# Calculated minimum optical phonon frequency, density, maximum zone-centre phonon frequency without LO shift and formation energy for crystals of four elements

Here you will find 11 crystals of four elements, each with its minimum optical phonon frequency, density, maximum zone-centre phonon frequency without LO shift and formation energy as calculated in MACE at the MACE-MPA-0+D3(BJ) level.

| crystal | min. optical phonon at Γ (cm⁻¹) | density (g/cm³) | max. phonon at Γ, no LO shift (cm⁻¹) | formation energy (eV/atom) |
|---|---|---|---|---|
| Cs2BaPbI6 (P4/mmm) | −29.93 | 4.1 | 150.2 | −1.599 |
| Zn2Cd4SeS5 (P3m1) | 16.99 | 4.8 | 320.3 | −0.689 |
| Bi2IClO2 (Pmn2_1) | 22.15 | 7.6 | 482.1 | −1.282 |
| BaSrPt2O6 (P-6m2) | −65.96 | 7.9 | 592.1 | −1.615 |
| Ba2YBiO6 (P4/mmm) | −103.47 | 6.8 | 655.3 | −2.607 |
| BaHf2SnO6 (Amm2) | −65.55 | 8.1 | 724.4 | −3.180 |
| Ba2SrTi3O9 (Pm) | −85.92 | 5.7 | 803.7 | −3.342 |
| LaZrNO2 (Pmma) | −234.73 | 6.4 | 897.0 | −2.790 |
| Hf2SiGeO8 (R3m) | −103.24 | 3.3 | 984.9 | −2.853 |
| AlGa2BN4 (Pmm2) | −255.99 | 4.1 | 1050.1 | −0.383 |
| GaB3AsN3 (Pmm2) | −130.42 | 3.7 | 1192.4 | −0.265 |

Of all the crystals listed, Bi2IClO2 comes out with the highest minimum optical phonon frequency (22.15 cm⁻¹), while AlGa2BN4 has the lowest (−255.99 cm⁻¹). Crystals with a higher minimum optical phonon frequency mostly have a lower maximum zone-centre phonon frequency without LO shift.

Bi2IClO2 and Cs2BaPbI6 go against this: Bi2IClO2 has a minimum optical phonon frequency of 22.15 cm⁻¹ and Cs2BaPbI6 one of −29.93 cm⁻¹, but the maximum zone-centre phonon frequency without LO shift is 482.1 cm⁻¹ for Bi2IClO2 and 150.2 cm⁻¹ for Cs2BaPbI6, so that of Bi2IClO2 is higher. Averaged over the 3 crystals that contain nitrogen, the minimum optical phonon frequency is −207.05 cm⁻¹. For the rest it is −51.87 cm⁻¹.

Keep in mind that the table lists imaginary frequencies as negative values, and that a structure with an imaginary frequency is not stable in this form.